The table below lists the formation energy, elastic constant C13 and shear modulus of 9 crystals that contain lutetium, all calculated with MACE-MPA-0 in MACE.

| crystal | structure | formation energy (eV/atom) | C13 (GPa) | shear modulus (GPa) |
|---|---|---|---|---|
| LuBiO3 | P3m1 | -2.513 | 106.7 | 21 |
| LuAl5 | P6/mmm | -0.112 | 51.1 | 24 |
| ErLu | WC type | 0.001 | 39.7 | 26 |
| LuGaGe | P-6m2 | -0.480 | 50.3 | 32 |
| GdLuO3 | P-3m1 | -3.667 | 103.2 | 40 |
| Lu4Y2O9 | R3 | -3.726 | 106.5 | 52 |
| KLuSn2O6 | P4/mmm | -2.127 | 86.0 | 83 |
| LuScAl2O6 | P-3m1 | -3.444 | 136.0 | 98 |
| LuZrN2 | R-3m | -1.872 | 106.8 | 162 |

- Of the crystals listed, ErLu has the highest formation energy (0.001 eV/atom) and Lu4Y2O9 the lowest (-3.726 eV/atom).
- The formation energy and the elastic constant C13 tend to move in opposite directions: a higher formation energy mostly goes with a lower elastic constant C13.
- Compare LuZrN2 with GdLuO3. The formation energy is -1.872 eV/atom for LuZrN2 and -3.667 eV/atom for GdLuO3, so LuZrN2 has the higher formation energy, but its elastic constant C13 is higher: 106.8 GPa against 103.2 GPa.
- Averaged over the 5 crystals that contain oxygen, the formation energy is -3.095 eV/atom. For the remaining crystals it is -0.616 eV/atom.